The table lists the minimum optical phonon frequency, formation energy, Young's modulus and density of 14 crystals of space group Pmm2, calculated with SevenNet-0 in SevenNet.

```
crystal	min. optical phonon at Γ (cm⁻¹)	formation energy (eV/atom)	Young's modulus (GPa)	density (g/cm³)
NiAu2Pd3Sn2	20.1	-0.280	24	12.412
Cd2Hg2Te3Se	22.8	-0.346	27	6.427
MgZnHg2Te4	24.1	-0.426	31	6.051
MgHf2Nb	32.1	0.198	50	9.358
AlGa3Sb2As2	48.5	-0.253	51	4.887
CsLiTa2O6	60.1	-2.627	56	5.167
Ni3Cu3Sn2	78.0	-0.102	76	9.284
Al5InAs6	51.7	-0.451	76	3.964
AgAuPt2	44.7	-0.007	90	17.299
Al3BAs2P2	87.1	-0.337	93	3.243
TaNb3Co12	54.8	-0.193	106	10.034
MnCo2Ni	116.5	0.039	142	8.806
Sr2ZrSnO6	42.6	-2.732	175	5.542
RbLiTa2O6	70.9	-2.642	191	6.926
```

The table shows a tendency for Young's modulus and minimum optical phonon frequency to increase together: where the Young's modulus is higher, the minimum optical phonon frequency is mostly higher. The tendency does not hold for Sr2ZrSnO6 and Ni3Cu3Sn2. Although Sr2ZrSnO6 has a higher Young's modulus (175 GPa, against 76 GPa for Ni3Cu3Sn2), its minimum optical phonon frequency of 42.6 cm⁻¹ is lower than the 78.0 cm⁻¹ of Ni3Cu3Sn2. A mean Young's modulus of 141 GPa is found for the 3 entries that contain oxygen, as against 70 GPa for the others.